Calculated bulk modulus, shear modulus and volume per atom of crystals that contain arsenic

The bulk modulus, shear modulus and volume per atom of 8 crystals that contain arsenic are shown below. They were computed with tblite 0.8.0 at the GFN1-xTB level. Unlike the other values, the mean atomic mass follows directly from the formula.

```
crystal	bulk modulus (GPa)	shear modulus (GPa)	mean atomic mass (u)	volume per atom (Å³)
AlGa4As5 (Imm2)	54.03	28	68.0	23.56
Al2AsP (Ima2)	69.19	33	40.0	21.44
Al5GaAsP5 (Pmm2)	69.22	36	36.2	21.57
Al4Ga2InAs6P (Cm)	64.54	27	60.2	22.63
Ga3In2As5 (Imm2)	59.54	24	81.3	24.60
GaAlAs2 (I-42d)	61.46	29	61.6	22.81
Al4As2PN (P-42m)	72.56	29	37.8	18.88
In5AsP3N (P1)	62.53	23	75.6	24.59
```

Of the crystals in the table, Ga3In2As5 has the largest volume per atom, at 24.60 Å³. Al4As2PN has the smallest, at 18.88 Å³. The table shows a tendency. The higher the mean atomic mass, the larger the volume per atom, in most cases. Al2AsP goes against this tendency when set beside Al5GaAsP5. Its mean atomic mass is higher (40.0 u against 36.2 u). Its volume per atom is smaller (21.44 Å³ against 21.57 Å³).

The calculations say nothing about whether every crystal here can be made. Some have so far been described only on paper.